This table contains densities of states near the Fermi level of 10 crystals that contain lithium, computed at the SCAN level with VASP. The crystal structures had been relaxed beforehand with PBEsol. No calculation is involved in the mean atomic mass, which is fixed by the formula.

| crystal | structure | DOS within 0.2 eV of the Fermi level (states/eV per atom) | mean atomic mass (u) |
|---|---|---|---|
| LiAu | I4_1/amd | 0.3 | 102.0 |
| LiAu | R-3m | 0.3 | 102.0 |
| LiLaSnP2 | Pmmm | 0.3 | 65.3 |
| LiCuSb | P6_3mc | 0.4 | 64.1 |
| Li2Cd2SbN | R3m | 0.2 | 62.4 |
| Li2Cd2AsN | R3m | 0.1 | 54.6 |
| LiCuAgS2 | I-4m2 | 0.5 | 48.5 |
| Li2Cd2PN | R3m | 0.0 | 47.3 |
| Li4Au | R-3m | 0.4 | 44.9 |
| Li4SiSnP4 | Amm2 | 0.2 | 29.8 |

The density of states near the Fermi level ranges from 0.0 states/eV per atom for Li2Cd2PN to 0.5 states/eV per atom for LiCuAgS2. No consistent tendency links the mean atomic mass to the density of states near the Fermi level among the listed crystals.

The density of states near the Fermi level increases steadily down the group in the series Li2Cd2PN 0.0 states/eV per atom, Li2Cd2AsN 0.1 states/eV per atom, Li2Cd2SbN 0.2 states/eV per atom, in which only one element is varied. Among the listed crystals, 3 contain cadmium. Their mean density of states near the Fermi level is 0.1 states/eV per atom, compared with 0.3 states/eV per atom for the rest.